The lattice parameter a, density, formation energy and band gap tabulated here were calculated for 16 crystals of space group P2_1/c. The calculations used LDA and were run in VASP 6.6.1.

| crystal | a (Å) | density (g/cm³) | formation energy (eV/atom) | band gap (eV) |
|---|---|---|---|---|
| TaNO | 4.93 | 11.2 | −2.3406 | 1.80 |
| HfO2 | 5.04 | 10.6 | −4.0190 | 3.93 |
| HfWO4 | 5.66 | 10.2 | −2.9572 | 0.00 |
| TaSN | 5.23 | 9.6 | −1.1712 | 0.00 |
| La2HfPbO6 | 5.75 | 8.5 | −3.3199 | 2.61 |
| ZrHfO4 | 5.77 | 7.5 | −3.8690 | 3.68 |
| WO3 | 5.26 | 7.4 | −2.4929 | 1.52 |
| HfTiO4 | 5.55 | 7.3 | −3.6784 | 2.14 |
| Ca2HfSnO6 | 5.46 | 6.5 | −3.2602 | 4.46 |
| ZnSnN2 | 5.67 | 6.4 | −0.1743 | 0.21 |
| Ca2ZnWO6 | 5.33 | 6.3 | −2.8648 | 2.99 |
| ZrO2 | 5.09 | 6.0 | −3.8956 | 3.59 |
| GeSnSe4 | 6.63 | 5.6 | −0.1468 | 0.00 |
| VOF | 4.98 | 4.9 | −2.6963 | 0.00 |
| TiVO4 | 5.35 | 4.6 | −3.0823 | 0.00 |
| SrSnS2 | 5.83 | 4.6 | −1.4382 | 1.03 |

As a rule, though not without exceptions, the crystals with a larger band gap are those with a lower formation energy. TaNO and TiVO4 illustrate an exception: the band gap of TaNO (1.80 eV) is larger than that of TiVO4 (0.00 eV), but the formation energy of TaNO (−2.3406 eV/atom) is higher than that of TiVO4 (−3.0823 eV/atom). The comparison of SrSnS2 with HfWO4 gives a further counter-example. The band gap of SrSnS2 is larger (1.03 eV versus 0.00 eV), yet its formation energy is higher, at −1.4382 eV/atom as opposed to −2.9572 eV/atom. Splitting the table, the 12 entries that contain oxygen average −3.2064 eV/atom in formation energy, compared with −0.7326 eV/atom for the others. Of the crystals listed, GeSnSe4 has the highest formation energy, at −0.1468 eV/atom, and HfO2 the lowest formation energy, at −4.0190 eV/atom. With LDA, calculated volumes are generally slightly too small, and densities correspondingly slightly too high.